For 11 crystals of three elements, the minimum direct gaps were calculated with LDA using Quantum ESPRESSO 7.5, and the results are collected in the table below. Each crystal structure was first relaxed with PBEsol, and the calculations were then performed on the relaxed structures. The mean atomic mass is determined by the formula and does not depend on the calculations.

| crystal | mean atomic mass (u) | minimum direct gap (eV) |
|---|---|---|
| Zn3CdTe4 (P-43m) | 102.4 | 0.9 |
| Ru4Si3Ge (R3) | 70.1 | 0.3 |
| TaAsO4 (Cmmm) | 53.3 | 1.1 |
| HfGeO4 (P-4m2) | 52.5 | 1.1 |
| HfTiO4 (P2_1/m) | 48.4 | 3.6 |
| GaInO3 (C2/m) | 46.5 | 1.6 |
| Al3AsP2 (Imm2) | 36.3 | 1.5 |
| Al3InO6 (R3) | 29.2 | 3.7 |
| Si2GeN4 (R3m) | 26.4 | 2.5 |
| TiSiC2 (R3m) | 25.0 | 1.3 |
| B3P2N (Cmc2_1) | 18.1 | 1.7 |

At the top of the range for minimum direct gap is Al3InO6, with 3.7 eV. At the bottom is Ru4Si3Ge, with 0.3 eV. There is a general tendency for the minimum direct gap to fall as the mean atomic mass rises: a higher mean atomic mass mostly goes with a smaller minimum direct gap. Compare HfTiO4 with TiSiC2: HfTiO4 has the higher mean atomic mass (48.4 u against 25.0 u) but the larger minimum direct gap (3.6 eV against 1.3 eV). A further exception is Al3InO6 compared with B3P2N: Al3InO6 has the higher mean atomic mass (29.2 u against 18.1 u), yet its minimum direct gap is larger (3.7 eV against 1.7 eV).